**Mean nearest-neighbour distance and work function of films with (001) faces**

GPAW calculations with PBE give the mean nearest-neighbour distance and work function listed here for 13 films with (001) faces.

```
crystal          crystal structure                     film  mean nearest-neighbour distance (Å)  work function (eV)
LaMnSi2(001)                  Cmcm                    6.0 Å                               2.5614               3.537
TaV2B3(001)                      –   9 Å, Ta at the surface                               2.0059               3.778
In(001)                          –  12 Å, In at the surface                               3.2555               3.779
TiSiGe(001)                   C2/c                    8.7 Å                               2.5375               3.806
W5Mo2(001)                    C2/m                   15.8 Å                               2.6728               3.902
Al2CuAg2(001)                 C2/m                   13.9 Å                               2.6955               4.064
TiCu(001)                   P4/nmm                   11.8 Å                               2.5979               4.141
Ga2Co(001)                  P4/mmm                   11.4 Å                               2.5078               4.172
Zn2Cd3(001)                      –  11 Å, Zn at the surface                               2.9554               4.190
Al2Ga(001)                    Immm                   13.0 Å                               2.8599               4.197
Ag2Pd(001)                    Immm                    8.6 Å                               2.8180               4.288
Al(001)                        fcc                   22.2 Å                               2.8543               4.314
NiIrRu2Ge2(001)              P-4m2                   18.7 Å                               2.4982               4.561
```

The mean nearest-neighbour distance does not follow the work function in any clear way here. A similar work function need not mean a similar mean nearest-neighbour distance. TaV2B3(001) has 3.778 eV and 2.0059 Å, TiSiGe(001) has 3.806 eV and 2.5375 Å. Mean nearest-neighbour distance ranges from 2.0059 Å for TaV2B3(001) to 3.2555 Å for In(001).